We start from a table of 13 crystals of four elements. The columns give the formation energy and mean nearest-neighbour distance, which were obtained from PBE calculations run in GPAW. The mean atomic mass needs no calculation of the electronic structure. The formula is enough to give it.

| crystal | mean atomic mass (u) | formation energy (eV/atom) | mean nearest-neighbour distance (Å) |
|---|---|---|---|
| NiPd2PtSi4 (Pm) | 72 | −0.54 | 2.396 |
| LiAuSi2B2 (P-3m1) | 47 | 0.19 | 2.246 |
| PtIrSiGe (P2_1/m) | 122 | −0.57 | 2.443 |
| TiTaCN (P3m1) | 64 | −0.81 | 2.212 |
| MgCuNCl (I-4m2) | 34 | −0.17 | 2.129 |
| CoPtSiGe (P2_1) | 89 | −0.28 | 2.400 |
| CaMgCuS3 (P-62m) | 37 | −1.05 | 2.403 |
| Al5Sb2AsP2 (C2) | 52 | −0.39 | 2.464 |
| Zr2Ge2PF (P4mm) | 63 | −1.13 | 2.613 |
| InAuTeS (R3m) | 118 | −0.21 | 2.573 |
| Zr2Nb4C3N3 (P3m1) | 53 | −0.99 | 2.227 |
| InGeBiTe4 (I-4m2) | 130 | −0.08 | 2.945 |
| NiPdRh4S8 (F-43m) | 60 | −0.43 | 2.306 |

The highest formation energy in the table belongs to LiAuSi2B2 (0.19 eV/atom). The lowest belongs to Zr2Ge2PF (−1.13 eV/atom). Comparing mean atomic mass with formation energy, we find no clear relation between the two in this table. A useful pair to look at is Al5Sb2AsP2 and Zr2Nb4C3N3. With a mean atomic mass of 52 u and 53 u they are close, yet the formation energy is −0.39 eV/atom for Al5Sb2AsP2 and −0.99 eV/atom for Zr2Nb4C3N3.